**Crystals that contain niobium: computed formation energy, density and mean nearest-neighbour distance**

The following formation energy, density and mean nearest-neighbour distance of 7 crystals that contain niobium were calculated with the unnamed code at the PBEsol level. Mean atomic masses are taken from the formulas, not from the calculations.

| crystal | structure | mean atomic mass (u) | formation energy (eV/atom) | density (g/cm³) | mean nearest-neighbour distance (Å) |
|---|---|---|---|---|---|
| NbAl5Ir2 | I4/mmm | 76.5 | −0.64 | 8.6 | 2.591 |
| TaNbCr4 | P6_3mc | 80.3 | −0.06 | 9.9 | 2.538 |
| NbAgS3 | R3 | 59.4 | −0.59 | 4.9 | 2.367 |
| Ta7NbN8 | P-6m2 | 92.0 | −1.26 | 14.6 | 2.192 |
| NbMo2CN2 | P-6m2 | 54.1 | −0.74 | 8.8 | 2.178 |
| LaNbPb2S2O4 | Pmm2 | 77.4 | −1.63 | 6.2 | 2.160 |
| TaNbVWO8 | Imm2 | 53.1 | −2.45 | 8.1 | 1.947 |

In general, the formation energy is higher where the mean nearest-neighbour distance is larger. NbAl5Ir2 and TaNbCr4 go against this tendency: NbAl5Ir2 has the larger mean nearest-neighbour distance (2.591 Å against 2.538 Å), yet its formation energy is lower (−0.64 eV/atom against −0.06 eV/atom). NbAl5Ir2 has the largest mean nearest-neighbour distance in the table (2.591 Å), and TaNbVWO8 has the smallest mean nearest-neighbour distance (1.947 Å). The calculations cover crystals that may never have been made. They do not show which of them can be prepared.